### Strontium-doped crystals that contain silicon: distance to the site's neighbours, substitution energy and change in volume per atom

Listed below are the distance to the site's neighbours, substitution energy and change in volume per atom of 8 strontium-doped crystals that contain silicon. All values were obtained from calculations with r2SCAN in the unnamed code.

```
crystal	crystal structure	defect	mean distance to neighbours (Å)	substitution energy (eV)	change in volume (%)
Y2Si2O7	C2/m	Sr-doped, cell of 33 atoms	2.53	4.6	2.4
ThTc2Si2	I4/mmm	Sr-doped, +1.6% biaxial strain in the (001) plane, cell of 25 atoms	3.32	1.6	0.9
LaSi2	I4_1/amd	Sr-doped, cell of 30 atoms	3.27	0.8	0.4
ThCu2Si2	I4/mmm	Sr-doped, cell of 25 atoms	3.18	0.8	0.6
Ba2SiTe4	P2_1/m	Sr-doped, cell of 28 atoms	3.50	0.6	-0.9
BaCuSi2P3	P2_1/m	Sr-doped, cell of 42 atoms	3.36	0.4	-1.1
CaSi2	R-3m	Sr-doped, cell of 24 atoms	3.13	0.1	1.4
BaPtSi3	I4mm	Sr-doped, cell of 25 atoms	3.34	-0.2	-1.2
```

The change in volume per atom ranges from -1.2 % for Sr-doped BaPtSi3 to 2.4 % for Sr-doped Y2Si2O7. Crystals with a larger change in volume per atom mostly have a smaller distance to the site's neighbours.

Sr-doped Ba2SiTe4 and Sr-doped BaPtSi3 run against this tendency. Although Sr-doped Ba2SiTe4 has the larger change in volume per atom (-0.9 %, compared with -1.2 % for Sr-doped BaPtSi3), its distance to the site's neighbours of 3.50 Å is larger than the 3.34 Å of Sr-doped BaPtSi3. For the 3 crystals that contain barium, the mean change in volume per atom is -1.1 %. For the remaining crystals it is 1.1 %.

All defects were treated as neutral. Their energies are given for atoms exchanged with the pure elements.